The table lists the density of states near the Fermi level and Fermi velocity of 9 crystals that contain nickel, calculated with PBE in GPAW 26.7.0. Lattice parameters and atomic positions were fixed at the values from a PBEsol relaxation. The mean atomic mass is not a calculated result but follows from the chemical formula.

```
crystal   structure  DOS within 0.2 eV of the Fermi level (states/eV per atom)  mean atomic mass (u)  mean Fermi velocity (×10⁵ m/s)
Ta2CoNi        Pmmm                                                      0.986                 119.9                             4.0
Al2NiRu      P4/mmm                                                      0.345                  53.4                             5.3
AlNiAg2       F-43m                                                      0.409                  75.4                             8.6
Hf2NiCu        Amm2                                                      0.975                 119.8                             2.2
LuZnInNi      F-43m                                                      0.461                 103.5                             5.1
CoNiIrMo       Pmmm                                                      1.074                 101.4                             2.4
ZnNiSn2       P-3m1                                                      0.385                  90.4                             8.9
Ni2PI          P3m1                                                      0.988                  68.8                             2.5
AlNiCu         I4mm                                                      0.436                  49.7                             6.7
```

The highest density of states near the Fermi level in the table belongs to CoNiIrMo (1.074 states/eV per atom), the lowest density of states near the Fermi level to Al2NiRu (0.345 states/eV per atom). Crystals with a higher density of states near the Fermi level tend to have a lower Fermi velocity. AlNiAg2 runs against this trend: its density of states near the Fermi level is higher than that of Al2NiRu (0.409 states/eV per atom against 0.345 states/eV per atom), yet its Fermi velocity is higher (8.6 ×10⁵ m/s against 5.3 ×10⁵ m/s).